Below are the electron affinity, band gap and ionisation energy of 13 films that contain gold. All values were calculated with HSE06@PBE, using GPAW. The structures used here are those relaxed with PBE.

| crystal | crystal structure | film | electron affinity (eV) | band gap (eV) | ionisation energy (eV) |
|---|---|---|---|---|---|
| KNa2AuO2(001) | Pnnm | 4.0 Å | 0.73 | 2.6 | 3.364 |
| RbAu(110) | CsCl type | 14.8 Å | 2.76 | 1.0 | 3.733 |
| CsAu(110) | CsCl type | 6.2 Å | 1.87 | 2.1 | 3.934 |
| Cs3RbK2Au6Se6(010) | – | 11 Å, K at the surface | 2.34 | 2.4 | 4.729 |
| CsRbAu2Se2(010) | Amm2 | 14.3 Å | 2.25 | 2.5 | 4.733 |
| Cs3RbNa2Au6Se6(010) | – | 11 Å, Na at the surface | 2.60 | 2.3 | 4.883 |
| Cs3RbAg2Au6Se6(010) | – | 11 Å, Ag at the surface | 3.28 | 1.9 | 5.185 |
| AlAuO2(10-10) | P6_3/mmc | 5.1 Å | 4.02 | 1.3 | 5.279 |
| K2Au2GeSe4(001) | Fddd | 11.8 Å | 3.21 | 2.3 | 5.547 |
| K6Au6Ge3Te4Se8(010) | – | 10 Å, Te at the surface | 3.56 | 2.0 | 5.575 |
| Au2S3(010) | Fdd2 | 7.2 Å | 4.70 | 1.0 | 5.732 |
| CsAuBr3(100) | I4/mmm | 15.9 Å | 5.04 | 1.7 | 6.747 |
| RbAuBr3(010) | C2/m | 7.5 Å | 5.12 | 2.2 | 7.317 |

The ionisation energy and the electron affinity tend to rise together. An exception: CsRbAu2Se2(010), with a higher ionisation energy than RbAu(110) (4.733 eV against 3.733 eV), has an electron affinity of 2.25 eV, which is smaller than the 2.76 eV of RbAu(110). The ionisation energy ranges from 3.364 eV for KNa2AuO2(001) to 7.317 eV for RbAuBr3(010).